A table of band gap, formation energy and mean nearest-neighbour distance for crystals that contain barium

We calculated the band gap, formation energy and mean nearest-neighbour distance of 9 crystals that contain barium with LDA in SIESTA 5.4.2 and list the results below.

| crystal | structure | band gap (eV) | formation energy (eV/atom) | mean nearest-neighbour distance (Å) |
|---|---|---|---|---|
| Ba2LiReO6 | Fm-3m | 1.86 | -2.954 | 2.09 |
| BaNi2AsP | I4mm | 0.00 | -0.773 | 2.45 |
| Ba3SrBiSb | Imm2 | 0.00 | -0.964 | 3.48 |
| BaSrW2O8 | I-4 | 4.34 | -3.055 | 1.92 |
| Ba2BiAsO6 | Fm-3m | 1.29 | -2.318 | 2.13 |
| BaSrRu2O6 | Amm2 | 0.00 | -2.225 | 2.10 |
| BaGa3Au2 | P-3m1 | 0.00 | -0.453 | 2.74 |
| KBaInP2 | P-4m2 | 0.00 | -0.345 | 2.99 |
| BaNiS2 | P4/nmm | 0.00 | -1.482 | 2.47 |

Crystals with a higher formation energy tend to have a larger mean nearest-neighbour distance as well. BaGa3Au2 is an exception: its formation energy is higher than that of Ba3SrBiSb (-0.453 eV/atom against -0.964 eV/atom), yet its mean nearest-neighbour distance is smaller (2.74 Å against 3.48 Å). No crystal in the table exceeds Ba3SrBiSb in mean nearest-neighbour distance, at 3.48 Å, and none falls below BaSrW2O8, at 1.92 Å.